# Computed work function and mean nearest-neighbour distance in sheets that contain oxygen

This table summarizes calculated values of work function and mean nearest-neighbour distance for 16 sheets that contain oxygen. Each value comes from PBE, as implemented in Quantum ESPRESSO 7.5.

| crystal | work function (eV) | mean nearest-neighbour distance (Å) |
|---|---|---|
| CdNi3O4 | 4.5 | 1.919 |
| CrRu2O6 | 6.8 | 1.938 |
| VO2 | 7.6 | 1.945 |
| CuO | 4.9 | 1.951 |
| Mo2GeO2 | 4.7 | 2.001 |
| RhO2 | 7.0 | 2.010 |
| TaWO4 | 7.1 | 2.052 |
| Ta2GeO2 | 4.9 | 2.077 |
| NbO2 | 7.0 | 2.083 |
| CdNiO2 | 4.6 | 2.106 |
| HfTeO2 | 3.8 | 2.140 |
| VBrO | 5.0 | 2.150 |
| V3CrBr4O4 | 5.1 | 2.153 |
| CdO | 4.3 | 2.235 |
| TaNbSe2O2 | 6.0 | 2.266 |
| Sr2CuI2O2 | 6.1 | 2.586 |

Of all entries, Sr2CuI2O2 shows the largest mean nearest-neighbour distance and CdNi3O4 the smallest. The mean nearest-neighbour distance does not follow the work function in any recognizable way across these crystals.